**Energy above the bulk and band gap of single layers that contain bromine**

The values of energy above the bulk and band gap shown here for 15 single layers that contain bromine were obtained from calculations with r2SCAN+D3(BJ), run in VASP 6.6.1.

```
crystal       energy above the bulk (J/m²)  band gap (eV)
ZrHf2TiBr4N4                         0.251          1.784
InBr3                                0.176          3.588
IrBr3                                0.240          2.110
NbS2Br2                              0.253          1.909
CdBr2                                0.194          3.963
TiPBr                                0.381          1.600
Ti4BrN4Cl3                           0.267          0.926
SbBr3                                0.150          3.350
ZrBrN                                0.237          2.252
WAsBr                                0.623          0.963
Nb2SeS3Br4                           0.258          1.688
Ag2IBr                               0.245          2.074
YBr                                  0.235          0.000
TiBrO                                0.269          0.000
ZrPbBr6                              0.153          3.058
```

Among the 4 crystals that contain titanium, the band gap averages 1.078 eV. For the remaining crystals, the average is 2.269 eV. Crystals with a larger band gap tend to have a lower energy above the bulk, though not in every case. A departure from this pattern is seen for NbS2Br2 and YBr. Their band gaps are 1.909 eV and 0.000 eV, so NbS2Br2 has the larger band gap, but the energies above the bulk are 0.253 J/m² and 0.235 J/m², so the energy above the bulk of NbS2Br2 is higher.